The values of band gap, density and mean nearest-neighbour distance shown here for 14 crystals that contain scandium were obtained from calculations with PW91, run in VASP 6.6.1. The mean atomic mass depends only on the formula of a crystal and is therefore not part of the calculated results. It is worth remembering that PW91 usually gives band gaps smaller than those found by measurement.

| crystal | structure | band gap (eV) | density (g/cm³) | mean nearest-neighbour distance (Å) | mean atomic mass (u) |
|---|---|---|---|---|---|
| ScAlO3 | R-3c | 3.914 | 4.1 | 1.928 | 24 |
| Sc2AlGaO6 | P-6m2 | 3.025 | 4.3 | 1.957 | 28 |
| ScAl2InN4 | P-42m | 2.248 | 4.4 | 1.982 | 34 |
| MgSc2O4 | spinel | 3.833 | 3.5 | 2.066 | 25 |
| ScInO3 | P6_3/mmc | 2.223 | 5.2 | 2.104 | 42 |
| Sc2Al2InN5 | Imm2 | 1.363 | 5.1 | 2.127 | 33 |
| Ca2ScNbO6 | P4/mmm | 1.358 | 3.9 | 2.129 | 31 |
| Ba2ScNbO6 | P4/mmm | 0.398 | 5.8 | 2.199 | 51 |
| ScNbFe2Mo2 | Imm2 | 0.000 | 7.9 | 2.637 | 74 |
| Sc2PdPtSb2 | P-4m2 | 0.277 | 8.1 | 2.759 | 106 |
| ScPdSb | half-Heusler | 0.277 | 7.0 | 2.764 | 91 |
| ScNb2 | P6_3/mmc | 0.000 | 6.6 | 2.819 | 77 |
| ScPt | CsCl type | 0.000 | 11.0 | 2.862 | 120 |
| Sc2GeTe4 | I-4m2 | 0.247 | 5.4 | 2.915 | 96 |

The density ranges from 3.5 g/cm³ for MgSc2O4 to 11.0 g/cm³ for ScPt. On the whole, mean atomic mass and density rise together in this table: where the mean atomic mass is higher, the density is mostly higher too. The comparison of Sc2GeTe4 with ScNbFe2Mo2 runs against the tendency: the mean atomic mass of Sc2GeTe4 is higher (96 u against 74 u), whereas its density is lower (5.4 g/cm³ against 7.9 g/cm³). It may seem surprising that Sc2GeTe4 is less dense than ScNbFe2Mo2 while having heavier atoms. The explanation is the volume per atom: 29.454 Å³ for Sc2GeTe4 against 15.398 Å³ for ScNbFe2Mo2, which more than makes up for the extra mass. Of the crystals in the table, 6 contain oxygen. Their mean density is 4.5 g/cm³, against 6.9 g/cm³ for the others.